Calculated values only: minimum optical phonon frequency and elastic constant C13 of 9 crystals that contain silver, obtained with SevenNet 0.13.0 at the SevenNet-l3i5 level.

| crystal | min. optical phonon at Γ (cm⁻¹) | C13 (GPa) |
|---|---|---|
| Y6ZnAg (P-6m2) | -80 | 41.07 |
| TiAgS2 (R3m) | 11 | 51.55 |
| Cu2AgSn2 (P3m1) | 54 | 61.13 |
| AlNiAg (R3m) | 76 | 103.43 |
| Zr4Ti4Ag3Au (I4mm) | 38 | 96.76 |
| ErYAg6 (R-3m) | 19 | 60.59 |
| AlCo2Ag2Bi (P3m1) | 49 | 53.47 |
| Al4CuAg (P4/mmm) | 102 | 71.39 |
| LaTa2AgO7 (P4/mmm) | -71 | 54.96 |

Between Y6ZnAg (41.07 GPa) and AlNiAg (103.43 GPa) lies the whole spread of elastic constant C13 in this table. The elastic constant C13 mostly follows the minimum optical phonon frequency: the higher the one, the higher the other, with some exceptions. Not every pair fits. Cu2AgSn2 has 54 cm⁻¹ for the minimum optical phonon frequency and Zr4Ti4Ag3Au has 38 cm⁻¹, but the elastic constant C13 of Cu2AgSn2 (61.13 GPa) is lower than that of Zr4Ti4Ag3Au (96.76 GPa). A further exception: AlCo2Ag2Bi has the higher minimum optical phonon frequency (49 cm⁻¹ against 19 cm⁻¹ for ErYAg6), but its elastic constant C13 (53.47 GPa) is lower than the 60.59 GPa of ErYAg6. Phonon table: frequencies listed as negative are imaginary. An imaginary frequency shows that this form of the structure is not stable.